Lattice parameters a calculated for crystals of space group P-3m1 that contain nitrogen

Calculations with CHGNet 0.3.0 in the chgnet package provided the lattice parameters a of the 12 crystals of space group P-3m1 that contain nitrogen listed here. The mean atomic mass is derived from the composition and does not depend on the calculations.

```
crystal	mean atomic mass (u)	a (Å)
HfTiTaN3	74.9	3.124
Ba2NF	76.9	3.973
V2CN	32.0	2.781
Zr2SN2	48.5	3.632
Hf2TiN3	74.5	3.169
Ti8Al4CN3	34.1	3.019
Al2InN3	35.1	3.018
Zr2HfN3	67.2	3.245
Sc2InN3	41.1	3.236
Ti3CN2	30.6	3.023
VMoN2	43.7	2.820
Ga2InN3	49.4	3.113
```

As a tendency, the lattice parameter a is larger for the crystals with a higher mean atomic mass. HfTiTaN3 and Zr2SN2 run against this tendency. The mean atomic mass is 74.9 u for HfTiTaN3 and 48.5 u for Zr2SN2, but the lattice parameter a of HfTiTaN3, 3.124 Å, is smaller than that of Zr2SN2, 3.632 Å. The same holds for VMoN2 relative to Ti3CN2: the mean atomic mass is higher for VMoN2 (43.7 u vs. 30.6 u), whereas the lattice parameter a is smaller (2.820 Å vs. 3.023 Å). Of the crystals in the table, 3 contain carbon. Their mean lattice parameter a is 2.941 Å, while the others average 3.259 Å. In this set, V2CN has the smallest lattice parameter a, 2.781 Å, and Ba2NF the largest, 3.973 Å.